# Crystals of three elements: density of states near the Fermi level, Fermi velocity, degree of spin polarisation near the Fermi level and maximum atomic spin moment

For 7 crystals of three elements, the table gives density of states near the Fermi level, Fermi velocity, degree of spin polarisation near the Fermi level and maximum atomic spin moment as calculated with PBE in the unnamed code. Relaxation of the structures was done separately, with PBEsol.

| crystal | structure | DOS within 0.2 eV of the Fermi level (states/eV per atom) | mean Fermi velocity (×10⁵ m/s) | degree of spin polarisation (%) | max. spin moment of an atom (μB) |
|---|---|---|---|---|---|
| Co2CuW | P3m1 | 1.1 | 2.707 | 43 | 1.64 |
| TaCo2Cu | P3m1 | 1.0 | 2.810 | 47 | 1.70 |
| TiCo2Cu | P3m1 | 0.9 | 2.531 | 29 | 1.64 |
| NbCo2Cu | P3m1 | 0.9 | 3.132 | 48 | 1.70 |
| HfCo2Cu | P3m1 | 0.9 | 2.798 | 42 | 1.75 |
| LaMnZn2 | P4/mmm | 0.8 | 3.752 | 13 | 3.35 |
| MnGaNi2 | Heusler | 0.7 | 4.244 | 33 | 3.22 |

Crystals with a higher Fermi velocity mostly have a larger maximum atomic spin moment as well. Compare NbCo2Cu with HfCo2Cu: Fermi velocity 3.132 ×10⁵ m/s against 2.798 ×10⁵ m/s, maximum atomic spin moment 1.70 μB against 1.75 μB. The Fermi velocity of NbCo2Cu is higher, and still its maximum atomic spin moment is smaller. The Fermi velocity is highest for MnGaNi2 and lowest for TiCo2Cu, at 4.244 ×10⁵ m/s and 2.531 ×10⁵ m/s.